Calculated defect formation energy and outward shift of the neighbours for 13 point defects in crystals that contain antimony are given in the table. The calculations used MACE-MPA-0 as implemented in MACE 0.3.16.

| crystal | crystal structure | defect | defect formation energy (eV) | mean outward shift of neighbours (Å) |
|---|---|---|---|---|
| AlGa2SbP2 | P3m1 | Sb-on-Al antisite, cell of 24 atoms | 2.1 | 0.20 |
| Ga3InSb4 | P-4m2 | Sb-on-Ga antisite (site 1 of 2), cell of 32 atoms | 1.0 | 0.20 |
| Al4Sb3As | Cm | Sb-on-As antisite, cell of 32 atoms | 0.5 | 0.15 |
| Ru2SbP | Pmn2_1 | Sb-on-Ru antisite (11-fold site), cell of 32 atoms | 1.9 | 0.10 |
| Mg3Sb2 | P-3m1 | Mg vacancy (6-fold site), cell of 44 atoms | 0.6 | 0.03 |
| AlGaIn2Sb4 | R3m | In-on-Sb antisite (next to 1 Ga and 3 In), cell of 32 atoms | 1.0 | -0.02 |
| InAg9SnSb | P4mm | Ag vacancy (next to 8 Ag, 2 In and 2 Sn), cell of 23 atoms | 0.4 | -0.03 |
| BiSbTeSe2 | – | Te vacancy (next to 4 Bi and 2 Sb), sheet, cell of 19 atoms | 1.6 | -0.10 |
| Na6HgSb | P-6m2 | Sb-on-Na antisite (site 2 of 2), cell of 24 atoms | -1.0 | -0.11 |
| Ga5Sb2AsP2 | Cm | As-on-Sb antisite (site 1 of 2), cell of 30 atoms | -0.4 | -0.13 |
| GaSb | zinc blende | Ga-on-Sb antisite, cell of 32 atoms | 1.1 | -0.15 |
| Al3SbAs2 | P3m1 | Al vacancy (next to 4 As), cell of 23 atoms | 3.1 | -0.17 |
| Al3In4Sb7 | Cm | Sb vacancy (site 3 of 7), cell of 41 atoms | 2.2 | -0.73 |

I see no clear relation between the outward shift of the neighbours and the defect formation energy in this table.

For the defects, which are neutral, the energies are referenced to the pure elements as the source and sink of atoms.